We start from a table of 9 crystals that contain tantalum. For each one it gives the density of states near the Fermi level and formation energy, as calculated with PBEsol in VASP.

| crystal | structure | DOS within 0.2 eV of the Fermi level (states/eV per atom) | formation energy (eV/atom) |
|---|---|---|---|
| TaInS2 | P-6m2 | 0.3 | -0.94 |
| Ta3W2C5 | C2/m | 0.4 | -0.33 |
| TaRhIr2 | P4/mmm | 0.4 | -0.68 |
| TaAlIr2 | P4/mmm | 0.4 | -0.83 |
| TiTaNbN3 | Amm2 | 0.5 | -1.44 |
| TiTaW2Mo4 | R-3m | 0.6 | -0.14 |
| TiTaAl3Co3 | P-4m2 | 1.1 | -0.26 |
| ZrTaW2 | P2/m | 1.1 | 0.10 |
| TaVCo4 | F-43m | 1.7 | -0.17 |

The formation energy ranges from -1.44 eV/atom for TiTaNbN3 up to 0.10 eV/atom for ZrTaW2. As a rule, the density of states near the Fermi level and the formation energy rise together here, although the rule need not hold for every pair. Check TiTaNbN3 and Ta3W2C5 for yourself. TiTaNbN3 has the higher density of states near the Fermi level (0.5 states/eV per atom, against 0.4 states/eV per atom for Ta3W2C5), yet its formation energy (-1.44 eV/atom) is lower than that of Ta3W2C5 (-0.33 eV/atom). Splitting the table helps: the 3 crystals that contain tungsten average -0.12 eV/atom in formation energy, while the others average -0.72 eV/atom.